Table of electron affinity and band gap: films with (0001) faces that contain oxygen

For 9 films with (0001) faces that contain oxygen, the following table gives the electron affinity and band gap. All values were calculated with HSE06@PBE, using GPAW. All structures had first been relaxed with PBEsol, and the calculations were then done on them.

| crystal | crystal structure | film | electron affinity (eV) | band gap (eV) |
|---|---|---|---|---|
| Al3InO6(0001) | – | 9 Å, In at the surface | 2.199 | 3.59 |
| Y2O3(0001) | P-3m1 | 5.8 Å | 1.958 | 5.64 |
| Rh2O3(0001) | R-3c | 9.2 Å | 4.319 | 1.68 |
| Ga3NO3(0001) | P6_3/m | 4.7 Å | 4.312 | 2.13 |
| YOF(0001) | R-3m | 6.3 Å | 1.358 | 6.25 |
| SiO2(0001) | P3_221 | 7.3 Å | 4.337 | 5.54 |
| AlGaO3(0001) | R-3 | 4.4 Å | 2.640 | 4.56 |
| LiNbO3(0001) | R-3 | 9.5 Å | 1.946 | 6.00 |
| In2O3(0001) | R-3c | 4.8 Å | 4.061 | 2.69 |

On the whole, the band gap is smaller where the electron affinity is larger, though the tendency is not without exceptions. An exception is SiO2(0001): its electron affinity is larger than that of In2O3(0001) (4.337 eV against 4.061 eV), yet its band gap is larger (5.54 eV against 2.69 eV).

Of all the crystals listed, YOF(0001) has the largest band gap (6.25 eV) and Rh2O3(0001) the smallest (1.68 eV). The electron affinity of Ga3NO3(0001) (4.312 eV) is close to that of SiO2(0001) (4.337 eV). Their band gap, however, differs clearly: 2.13 eV against 5.54 eV.